# Calculated minimum direct gaps of crystals that contain magnesium

Calculations with HSE06@PBE, carried out in GPAW, provide the minimum direct gaps of the 15 crystals that contain magnesium listed in the table below. The crystal structures used in these calculations had previously been relaxed with PBE. The mean atomic mass listed in the table is not a result of the calculations but follows directly from the chemical formula.

<table>
<tr><th>crystal</th><th>minimum direct gap (eV)</th><th>mean atomic mass (u)</th></tr>
<tr><td>MgZn2O3 (P6_3mc)</td><td>3.1</td><td>33.84</td></tr>
<tr><td>MgZn2CdTe4 (Pmm2)</td><td>1.9</td><td>97.23</td></tr>
<tr><td>BaMgC2O6 (R-3m)</td><td>6.3</td><td>28.17</td></tr>
<tr><td>MgZnO2 (P-4m2)</td><td>3.6</td><td>30.42</td></tr>
<tr><td>MgZn2O3 (Cm)</td><td>3.2</td><td>33.84</td></tr>
<tr><td>MgZnSeS (Pmm2)</td><td>3.0</td><td>50.18</td></tr>
<tr><td>Mg3Cd3Te2SeS3 (P31m)</td><td>1.8</td><td>70.04</td></tr>
<tr><td>Mg2SnO4 (Imma)</td><td>4.2</td><td>33.05</td></tr>
<tr><td>SrMgF4 (Pmn2_1)</td><td>8.2</td><td>31.32</td></tr>
<tr><td>MgCd2Te3 (I-4m2)</td><td>1.8</td><td>105.32</td></tr>
<tr><td>SrLi2MgP2O8 (P-3)</td><td>7.6</td><td>22.55</td></tr>
<tr><td>MgCl2 (rutile)</td><td>6.0</td><td>31.74</td></tr>
<tr><td>MgGa2O4 (R3m)</td><td>4.0</td><td>32.54</td></tr>
<tr><td>MgZnCd2Te4 (Cm)</td><td>1.7</td><td>103.11</td></tr>
<tr><td>MgCd2Se3 (P3m1)</td><td>1.7</td><td>81.01</td></tr>
</table>

As a general tendency, rather than a rule, the crystals with a higher mean atomic mass are those with a smaller minimum direct gap. Compared with MgZnO2, Mg2SnO4 has the higher mean atomic mass (33.05 u against 30.42 u) and nevertheless the larger minimum direct gap (4.2 eV against 3.6 eV), contrary to the tendency. The same irregularity appears for SrMgF4 relative to BaMgC2O6. Here SrMgF4 has the higher mean atomic mass of the two, with 31.32 u against 28.17 u, and yet its minimum direct gap is larger, amounting to 8.2 eV as against 6.3 eV for BaMgC2O6. Averaged over the 5 crystals that contain cadmium, the minimum direct gap is 1.8 eV. For the others, the mean is 4.9 eV.